For 7 crystals of space group Amm2, the effective hole mass, maximum zone-centre phonon frequency without LO shift and mean nearest-neighbour distance were calculated with PBE, using VASP, and are collected in the following table.

```
crystal    hole mass (mₑ)  max. phonon at Γ, no LO shift (cm⁻¹)  mean nearest-neighbour distance (Å)
Ca2ZrTiO6           1.711                                   795                               2.0037
KLaTi2O6            1.354                                   709                               2.0657
BaSrTi2O6           1.293                                   686                               2.0743
BaSn2PbO6           1.577                                   651                               2.1986
MgZn2CdO4           0.506                                   554                               2.0150
Ga3AlAs4            0.078                                   351                               2.4847
Al4Sb3As            0.160                                   340                               2.5992
```

- The effective hole mass and the maximum zone-centre phonon frequency without LO shift broadly rise together: the crystals with a larger effective hole mass mostly have a higher maximum zone-centre phonon frequency without LO shift.
- This does not hold for BaSn2PbO6 and KLaTi2O6. The effective hole mass of BaSn2PbO6 is larger (1.577 mₑ against 1.354 mₑ), but its maximum zone-centre phonon frequency without LO shift is lower, at 651 cm⁻¹ against 709 cm⁻¹.
- For the 3 crystals that contain titanium, the mean maximum zone-centre phonon frequency without LO shift is 730 cm⁻¹. For the remaining ones, it is 474 cm⁻¹.
- The maximum zone-centre phonon frequency without LO shift ranges from 340 cm⁻¹ for Al4Sb3As to 795 cm⁻¹ for Ca2ZrTiO6.